## Calculated density and minimum direct gap of crystals of space group P2_1

The table lists the density and minimum direct gap of 11 crystals of space group P2_1. We calculate all values with PBEsol in VASP.

```json
[
  {"crystal": "Na2PHO4", "density (g/cm³)": 2.579, "minimum direct gap (eV)": 5.0},
  {"crystal": "Li2H2SeO5", "density (g/cm³)": 2.584, "minimum direct gap (eV)": 4.2},
  {"crystal": "Si2PN3", "density (g/cm³)": 3.352, "minimum direct gap (eV)": 2.3},
  {"crystal": "AlGaO3", "density (g/cm³)": 3.462, "minimum direct gap (eV)": 3.3},
  {"crystal": "GeCN2O", "density (g/cm³)": 4.480, "minimum direct gap (eV)": 4.1},
  {"crystal": "Ge2PN3", "density (g/cm³)": 5.050, "minimum direct gap (eV)": 1.3},
  {"crystal": "Ge4SnC", "density (g/cm³)": 5.890, "minimum direct gap (eV)": 0.5},
  {"crystal": "AlGaIn2N4", "density (g/cm³)": 6.100, "minimum direct gap (eV)": 0.8},
  {"crystal": "WTeO6", "density (g/cm³)": 6.433, "minimum direct gap (eV)": 1.6},
  {"crystal": "TaAlO4", "density (g/cm³)": 7.670, "minimum direct gap (eV)": 3.1},
  {"crystal": "Pt2PN3", "density (g/cm³)": 11.867, "minimum direct gap (eV)": 0.6}
]
```

A higher density mostly goes with a smaller minimum direct gap in this set. One exception is TaAlO4: its density is higher than that of Ge2PN3 (7.670 g/cm³ against 5.050 g/cm³), yet its minimum direct gap is larger (3.1 eV against 1.3 eV).